Computed substitution energy, change in volume per atom and distance to the site's neighbours for point defects in crystals that contain tellurium

Calculated values of substitution energy, change in volume per atom and distance to the site's neighbours are given below for 6 point defects in crystals that contain tellurium. All calculations were performed with SevenNet-l3i5+D3(BJ) in SevenNet.

| crystal | crystal structure | defect | substitution energy (eV) | change in volume (%) | mean distance to neighbours (Å) |
|---|---|---|---|---|---|
| Hf2TeSeS2 | Pm | In-doped, cell of 24 atoms | 2.88 | 0.71 | 2.787 |
| CrSiTe3 | R-3 | Al-doped, cell of 30 atoms | −0.30 | −0.14 | 2.536 |
| Cd3Hg3Te4Se2 | P3m1 | Ga-doped, cell of 36 atoms | 0.32 | −0.65 | 2.571 |
| WMoTeS3 | P3m1 | V-doped, cell of 24 atoms | −0.20 | 0.32 | 2.505 |
| HgCdTe2 | R3m | Ga-doped, cell of 28 atoms | −0.33 | −1.09 | 2.671 |
| Mg3ZnTe4 | P-43m | Cl-doped, cell of 32 atoms | −1.02 | −0.73 | 2.854 |

In-doped Hf2TeSeS2 shows the highest substitution energy of the table and Cl-doped Mg3ZnTe4 the lowest. Crystals with a higher substitution energy mostly have a larger change in volume per atom as well. One exception is given by Ga-doped Cd3Hg3Te4Se2 and Al-doped CrSiTe3, with values of substitution energy of 0.32 eV and −0.30 eV and values of change in volume per atom of −0.65 % and −0.14 %. Here the crystal with the higher substitution energy, Ga-doped Cd3Hg3Te4Se2, has the smaller change in volume per atom.